### Calculated mean nearest-neighbour distance and surface energy for films with (101) faces

Below are the mean nearest-neighbour distance and surface energy of 16 films with (101) faces. Each value was computed with EAM in LAMMPS 22 Jul 2025.

| crystal | crystal structure | film | mean nearest-neighbour distance (Å) | surface energy (J/m²) |
|---|---|---|---|---|
| Ti2Ag(101) | I4/mmm | 11.4 Å | 2.84 | 1.357 |
| TiAl(101) | P4/mmm | 13.9 Å | 2.81 | 1.147 |
| TiAu4(101) | I4/m | 10.1 Å | 2.77 | 1.175 |
| TiTa4Mo5(101) | P4/mmm | 9.4 Å | 2.74 | 2.438 |
| Ta2Mo5(101) | I4/mmm | 9.4 Å | 2.73 | 2.536 |
| Zr2Ni(101) | I4/mcm | 4.1 Å | 2.72 | 1.957 |
| WMo8(101) | I4/mmm | 8.9 Å | 2.69 | 2.570 |
| PdPt(101) | P4/mmm | 9.1 Å | 2.66 | 1.902 |
| Cu2Ag3(101) | P4/nmm | 5.6 Å | 2.65 | 1.176 |
| TiCu(101) | P4/nmm | 16.6 Å | 2.60 | 1.650 |
| CoPt(101) | P4/mmm | 13.1 Å | 2.58 | 2.413 |
| Ta2Ni(101) | I4/mcm | 9.6 Å | 2.54 | 2.289 |
| Al3Cu2(101) | I4/mmm | 5.4 Å | 2.52 | 1.375 |
| Al2Cu(101) | I4/mcm | 11.3 Å | 2.51 | 1.223 |
| NiMo2(101) | I4/mcm | 7.4 Å | 2.49 | 2.246 |
| FeNi(101) | P4/mmm | 12.1 Å | 2.43 | 1.758 |

Ti2Ag(101) has the largest mean nearest-neighbour distance in the table (2.84 Å). The smallest mean nearest-neighbour distance is found for FeNi(101) (2.43 Å). Knowing the surface energy of a crystal in this table does not allow a useful estimate of its mean nearest-neighbour distance.